Data on density, band gap and mean nearest-neighbour distance for crystals of space group I2_12_12_1

Using GPAW at the PBEsol level, we calculated the density, band gap and mean nearest-neighbour distance of 10 crystals of space group I2_12_12_1. The table summarizes the results. Mean atomic masses follow from the composition and are not outputs of the calculations.

```
crystal   density (g/cm³)  mean atomic mass (u)  band gap (eV)  mean nearest-neighbour distance (Å)
CuBSeS              5.079                 46.35          1.500                                2.055
SiGe                3.900                 50.36          0.338                                2.385
ZnSnSbAs            5.679                 95.19          0.000                                2.551
GeSn                5.581                 95.67          0.000                                2.578
SiC                 3.060                 20.05          0.000                                1.786
InCuAsCl            4.974                 72.18          0.000                                2.410
GaCuSeS             5.049                 61.08          0.409                                2.318
GeSeS               4.057                 61.22          1.556                                2.287
ZnPbSbAs            6.693                117.32          0.000                                2.570
InCuSeS             5.362                 72.35          0.000                                2.368
```

Crystals with a larger mean nearest-neighbour distance tend to have a higher mean atomic mass as well. SiGe departs from this trend: its mean nearest-neighbour distance of 2.385 Å exceeds the 2.287 Å of GeSeS, yet its mean atomic mass of 50.36 u is lower than the 61.22 u of GeSeS. The largest mean nearest-neighbour distance belongs to GeSn (2.578 Å), the smallest to SiC (1.786 Å).